**Minimum direct gaps of crystals that contain hafnium**

In this example, 12 crystals that contain hafnium are compared. Their minimum direct gaps were calculated with PBEsol, using VASP. The structures were not relaxed in these calculations. They had already been relaxed with PBE. It should be kept in mind that the mean atomic mass follows from the formula and is not a result of the calculations. Calculations like these are not able to show that every one of these crystals can be made. A number of them exist only on paper.

| crystal | structure | minimum direct gap (eV) | mean atomic mass (u) |
|---|---|---|---|
| ZrHfSi2O8 | Pmmm | 1.7 | 37.82 |
| HfSiO4 | I4_1/amd | 5.5 | 45.10 |
| ZrHfGe2O8 | Pmmm | 0.9 | 45.25 |
| Zr3Hf3Si2O16 | C2 | 4.1 | 46.72 |
| Zr3HfO8 | I-42m | 4.2 | 48.35 |
| HfTiO4 | Pmn2_1 | 3.4 | 48.39 |
| ZrHfSn2O8 | Pmmm | 1.7 | 52.93 |
| HfSn3O8 | P-4m2 | 1.1 | 55.22 |
| ZrHfO4 | Pban | 4.3 | 55.62 |
| Sr2HfSnO6 | P4/mmm | 2.7 | 56.84 |
| ZrHfS4 | Pmmn | 0.7 | 66.33 |
| Ba4HfO6 | R-3c | 3.0 | 74.89 |

If the minimum direct gap and the mean atomic mass of the crystals are compared, no clear pattern is found.